**Crystals that contain gallium and their calculated minimum direct gaps**

Calculations with WC in GPAW have given us the minimum direct gaps of 8 crystals that contain gallium, which are set out in the table below. Before these calculations, the crystal structures had been relaxed with r2SCAN. The mean atomic mass in the table is not a result of the calculations but follows directly from the formula.

<table>
<tr><th>crystal</th><th>mean atomic mass (u)</th><th>minimum direct gap (eV)</th></tr>
<tr><td>AlGaCdTe2S2 (C2)</td><td>75.49</td><td>1.16</td></tr>
<tr><td>Ga5InP6 (P3m1)</td><td>54.11</td><td>1.08</td></tr>
<tr><td>Ga3InN4 (P3m1)</td><td>47.50</td><td>0.67</td></tr>
<tr><td>AlGaIn2O6 (Cm)</td><td>42.23</td><td>1.52</td></tr>
<tr><td>Al2Ga3InN6 (Cm)</td><td>38.50</td><td>1.65</td></tr>
<tr><td>ScAl2GaS6 (R3)</td><td>36.10</td><td>1.57</td></tr>
<tr><td>AlGa2N3 (Imm2)</td><td>34.74</td><td>2.50</td></tr>
<tr><td>GaAlN2 (Pca2_1)</td><td>31.18</td><td>3.04</td></tr>
</table>

There is a general tendency for the minimum direct gap to be smaller where the mean atomic mass is higher, even if not every crystal follows it. The comparison between AlGaCdTe2S2 and Ga3InN4 runs the other way. Although the mean atomic mass of AlGaCdTe2S2 is higher, at 75.49 u against 47.50 u, its minimum direct gap is larger, at 1.16 eV against 0.67 eV.

The 4 crystals that contain indium have a mean minimum direct gap of 1.23 eV, against 2.07 eV for the remaining ones. Among these crystals, GaAlN2 has the largest minimum direct gap, at 3.04 eV, while Ga3InN4 has the smallest, at 0.67 eV.